The 8 films that contain bismuth in this table are compared by minimum direct gap, electron affinity, ionisation energy and surface energy. The calculations used PBEsol and were run in Quantum ESPRESSO 7.5.

```
crystal         crystal structure    film  minimum direct gap (eV)  electron affinity (eV)  ionisation energy (eV)  surface energy (J/m²)
NaBiS2(11-20)                R-3m   6.0 Å                    0.511                   4.016                     4.5                  0.702
AlInBiP(11-20)                R3m   8.6 Å                    0.846                   3.916                     4.7                  0.484
BiS2(001)                    C2/m  13.2 Å                    1.279                   3.882                     4.9                  0.213
AgBiTeO(100)               P4/nmm   4.1 Å                    0.760                   3.810                     4.2                  0.462
TaBiTe4(100)               Pmn2_1   3.9 Å                    1.900                   3.714                     5.5                  0.221
NaBiSe2(11-20)                R3m   7.4 Å                    1.465                   3.688                     5.2                  0.196
Bi2SO2(101)                I4/mmm  10.9 Å                    1.633                   3.152                     4.8                  0.451
La2BiN(100)                P4/nmm   4.8 Å                    0.661                   2.428                     3.1                  0.768
```

La2BiN(100) has the highest surface energy in the table (0.768 J/m²). The lowest surface energy is found for NaBiSe2(11-20) (0.196 J/m²). As a rule, a higher ionisation energy goes with a lower surface energy, though not in every case. NaBiS2(11-20) and AgBiTeO(100) run against this tendency. Although the ionisation energy of NaBiS2(11-20) is higher, 4.5 eV as against 4.2 eV, its surface energy (0.702 J/m²) is higher than that of AgBiTeO(100) (0.462 J/m²).